### Calculated density of states near the Fermi level and substitution energy of phosphorus-doped crystals that contain carbon

We calculate the density of states near the Fermi level and substitution energy of 12 phosphorus-doped crystals that contain carbon with PBEsol in GPAW, and the following table reports the results.

```
crystal      crystal structure                     defect  DOS within 0.4 eV of the Fermi level (states/eV per atom)  substitution energy (eV)
Ge7SnC4                     Cm  P-doped, cell of 36 atoms                                                      0.202                       0.8
TaNbC                     P3m1  P-doped, cell of 27 atoms                                                      0.409                       1.4
TiTaC2                    R-3m  P-doped, cell of 28 atoms                                                      0.310                       1.4
Si3Ge2Sn2C3               P3m1  P-doped, cell of 30 atoms                                                      0.126                      -0.2
Si3C                      P3m1  P-doped, cell of 36 atoms                                                      0.233                      -0.7
Hf2Ta3C5                  R-3m  P-doped, cell of 30 atoms                                                      0.267                       1.1
Si3GeC2                  I-4m2  P-doped, cell of 30 atoms                                                      0.202                       0.4
Nb2CN                     Amm2  P-doped, cell of 24 atoms                                                      0.404                       1.6
TaNbCN                    P3m1  P-doped, cell of 32 atoms                                                      0.366                       2.6
Hf3Al2WC2                 P3m1  P-doped, cell of 32 atoms                                                      0.342                       0.9
Si7C                     P-43m  P-doped, cell of 32 atoms                                                      0.133                       0.1
Hf6C5                     C2/m  P-doped, cell of 33 atoms                                                      0.252                       0.5
```

The density of states near the Fermi level spans a range from 0.126 states/eV per atom for P-doped Si3Ge2Sn2C3 to 0.409 states/eV per atom for P-doped TaNbC. The substitution energy and the density of states near the Fermi level largely move together: where the substitution energy is higher, the density of states near the Fermi level is usually higher too.

P-doped TaNbCN and P-doped TaNbC depart from the trend. With a substitution energy of 2.6 eV, P-doped TaNbCN exceeds P-doped TaNbC (1.4 eV), yet the density of states near the Fermi level of P-doped TaNbCN, 0.366 states/eV per atom, is lower than that of P-doped TaNbC, 0.409 states/eV per atom. The tendency fails again for P-doped Si7C and P-doped Si3C. P-doped Si7C has the higher substitution energy, 0.1 eV against -0.7 eV, while its density of states near the Fermi level of 0.133 states/eV per atom remains lower than the 0.233 states/eV per atom we find for P-doped Si3C.

The calculations treat the defects as neutral and take the pure elements as the source and sink of the exchanged atoms.